For 10 crystals with the fluorite structure I calculated the Grüneisen parameter and minimum optical phonon frequency with PBEsol, using Quantum ESPRESSO 7.5, and collected the results below.

| crystal | Grüneisen parameter at 300 K | min. optical phonon at Γ (cm⁻¹) |
|---|---|---|
| PbCl2 | 2.82 | 78.68 |
| CaCl2 | 2.11 | 158.61 |
| SrI2 | 2.01 | 83.33 |
| SrBr2 | 1.88 | 107.29 |
| SrCl2 | 1.81 | 140.89 |
| CaF2 | 1.81 | 250.28 |
| BaBr2 | 1.80 | 97.63 |
| SrF2 | 1.68 | 210.07 |
| NiSi2 | 1.65 | 310.15 |
| BaH2 | 0.82 | 545.01 |

Of all the crystals here, BaH2 has the smallest Grüneisen parameter, 0.82, and PbCl2 the largest, 2.82. On the whole, Grüneisen parameter goes down as minimum optical phonon frequency goes up: where the minimum optical phonon frequency is higher, the Grüneisen parameter tends to be smaller.

This does not hold for CaCl2 and BaBr2, though: the minimum optical phonon frequency of CaCl2 is higher (158.61 cm⁻¹ compared with 97.63 cm⁻¹), yet its Grüneisen parameter is larger than that of BaBr2 (2.11 compared with 1.80). Going down the group in SrF2 1.68, SrCl2 1.81, SrBr2 1.88, SrI2 2.01, the Grüneisen parameter rises at each step. 3 of the crystals contain chlorine. Their Grüneisen parameter averages 2.25, while the others come to 1.66.